### Crystals of space group R-3 that contain oxygen: formation energy, band gap, lattice parameter a and density

The table below lists formation energy, band gap, lattice parameter a and density for 14 crystals of space group R-3 that contain oxygen, all calculated at the WC level with SIESTA. As is usual for WC, the band gaps here are likely smaller than measured ones. Calculations of this kind do not show whether all of these crystals can be made, and some exist only on paper.

| crystal | formation energy (eV/atom) | band gap (eV) | a (Å) | density (g/cm³) |
|---|---|---|---|---|
| BaTiB2O6 | −2.9418 | 2.6 | 5.046 | 4.213 |
| BaZrB2O6 | −3.0513 | 4.3 | 5.178 | 4.415 |
| HfZnO3 | −2.7564 | 4.1 | 5.328 | 8.496 |
| TiZnO3 | −2.5884 | 3.1 | 5.080 | 5.210 |
| Na2TaNbO6 | −2.7256 | 2.2 | 5.512 | 5.790 |
| ZnSiO3 | −2.3888 | 4.1 | 4.781 | 5.199 |
| TaNbAg2O6 | −2.0476 | 1.4 | 5.500 | 8.087 |
| CaLa2MnO6 | −3.0661 | 1.9 | 5.761 | 6.076 |
| AlCuC2O6 | −1.6834 | 1.3 | 4.588 | 3.892 |
| ScInO3 | −2.6753 | 3.0 | 5.443 | 5.617 |
| La2MnCoO6 | −2.6601 | 0.0 | 5.479 | 7.118 |
| AlInO3 | −2.4272 | 2.4 | 5.146 | 5.870 |
| BaSnB2O6 | −2.4417 | 3.5 | 5.045 | 4.762 |
| LiNbO3 | −2.6843 | 3.8 | 5.212 | 4.413 |

Looking across the table, density and lattice parameter a tend to rise together, although the trend is not strict. For HfZnO3 and Na2TaNbO6, things go the other way: HfZnO3 leads in density with 8.496 g/cm³ against 5.790 g/cm³, but its lattice parameter a is smaller, at 5.328 Å compared with 5.512 Å. For lattice parameter a, the range runs from 4.588 Å for AlCuC2O6 up to 5.761 Å for CaLa2MnO6.